The table lists the Fermi velocity and lattice parameter a of 10 crystals of space group I4mm that contain copper, calculated with PBEsol in the unnamed plane-wave code.

\begin{tabular}{lrr}
\hline
crystal & mean Fermi velocity (×10⁵ m/s) & a (Å) \\
\hline
ZrTaCu & 3.27 & 2.881 \\
AlCuRu & 2.94 & 2.979 \\
TiAlCu & 2.95 & 2.830 \\
CoNiCu & 3.26 & 2.465 \\
ZrTiCu & 3.51 & 3.051 \\
InNiCu & 6.91 & 3.128 \\
ZrHfCu & 4.08 & 3.159 \\
AlCoCu & 3.76 & 2.833 \\
AlNiCu & 6.59 & 2.918 \\
NiCuSn & 7.31 & 3.272 \\
\hline
\end{tabular}

With 7.31 ×10⁵ m/s, the Fermi velocity of NiCuSn is the highest in the set. With 2.94 ×10⁵ m/s, that of AlCuRu is the lowest. For most pairs of crystals in the table, the one with the higher Fermi velocity also has the larger lattice parameter a. Compared with AlCuRu, AlCoCu has a higher Fermi velocity (3.76 ×10⁵ m/s against 2.94 ×10⁵ m/s) and nevertheless a smaller lattice parameter a (2.833 Å against 2.979 Å). A mean Fermi velocity of 6.02 ×10⁵ m/s is found for the 4 crystals that contain nickel, and one of 3.42 ×10⁵ m/s for the rest.